**Calculated formation energy, Debye temperature, elastic constant C13 and longitudinal speed of sound across crystals that contain sulfur**

We run UPET 0.3.1 with PET-OMat-S on 11 crystals that contain sulfur and report their calculated formation energy, Debye temperature, elastic constant C13 and longitudinal speed of sound in the table.

\begin{tabular}{lrrrr}
\hline
crystal & formation energy (eV/atom) & elastic Debye temperature (K) & C13 (GPa) & longitudinal speed of sound (km/s) \\
\hline
Cd3TeSeS (P3m1) & -0.547 & 178.62 & 29 & 3.446 \\
Mg2Zn5Te6S (R3m) & -0.592 & 207.05 & 24 & 3.675 \\
ZnPbS2 (P4/mmm) & -0.322 & 252.49 & 23 & 3.835 \\
ScTlS2 (R-3m) & -1.382 & 263.24 & 32 & 4.030 \\
ZnSnSeS (P4/mmm) & -0.363 & 267.07 & 25 & 4.082 \\
ZrSn3S8 (R-3m) & -0.626 & 272.81 & 16 & 4.093 \\
Zn4TeSe2S (P3m1) & -0.639 & 259.91 & 29 & 4.192 \\
MgHgS2 (P4/mmm) & -0.645 & 281.57 & 49 & 4.304 \\
BeAg2SnS4 (I-4) & -0.454 & 258.04 & 50 & 4.404 \\
In2SN (R-3m) & 0.022 & 325.17 & 56 & 4.708 \\
Ga2SiS (I-42d) & -0.266 & 374.24 & 41 & 5.446 \\
\hline
\end{tabular}

Of all entries, In2SN has the highest elastic constant C13, at 56 GPa, and ZrSn3S8 has the lowest, at 16 GPa. Where the elastic constant C13 is higher, the longitudinal speed of sound is usually higher too. One exception involves Cd3TeSeS and ZrSn3S8. The elastic constant C13 of Cd3TeSeS is higher (29 GPa against 16 GPa), but its longitudinal speed of sound is lower (3.446 km/s against 4.093 km/s). Averaged over the 4 crystals that contain zinc, the elastic constant C13 comes to 25 GPa, against 39 GPa for the rest.